Calculations with rVV10 in the unnamed plane-wave code were carried out for 12 point defects in crystals that contain tellurium. The resulting distance to the site's neighbours, density of states near the Fermi level and maximum atomic spin moment are summarized in the table.

| crystal | crystal structure | defect | mean distance to neighbours (Å) | DOS within 0.4 eV of the Fermi level (states/eV per atom) | max. spin moment of an atom (μB) |
|---|---|---|---|---|---|
| MnGe2Te4 | R-3m | Bi-doped, cell of 28 atoms | 3.064 | 0.42 | 3.4 |
| Ge2Sb2Te5 | P-3m1 | Cr-doped, cell of 36 atoms | 2.862 | 0.25 | 3.3 |
| TaMnTe2Se2 | P-6m2 | Mg-doped, cell of 24 atoms | 2.861 | 0.64 | 2.5 |
| PtMoTe4 | P-6m2 | Fe-doped, cell of 24 atoms | 2.714 | 0.59 | 2.1 |
| NbMoTe4 | P-6m2 | Fe-doped, cell of 24 atoms | 2.690 | 0.61 | 1.8 |
| V2Mo2Te7Se | P3m1 | 25% Fe | 2.632 | 0.45 | 1.8 |
| ZrMo3Te8 | Pm | Fe-doped, cell of 24 atoms | 2.828 | 0.63 | 1.6 |
| TiMoTe4 | P-6m2 | 11.1% V | 2.761 | 0.42 | 1.2 |
| V3WTe4S4 | P3m1 | 25% I | 2.704 | 0.46 | 0.8 |
| VReMo2Te8 | Pmm2 | 12.5% Br | 2.694 | 0.49 | 0.7 |
| VMoTe3S | P3m1 | I-doped, cell of 24 atoms | 2.740 | 0.37 | 0.7 |
| VWTe2Se2 | P-6m2 | As-doped, cell of 24 atoms | 2.487 | 0.42 | 0.7 |

The highest density of states near the Fermi level in the table is found for Mg-doped TaMnTe2Se2 (0.64 states/eV per atom), and the lowest density of states near the Fermi level for Cr-doped Ge2Sb2Te5 (0.25 states/eV per atom). For the crystals considered here, density of states near the Fermi level and distance to the site's neighbours vary largely independently of each other.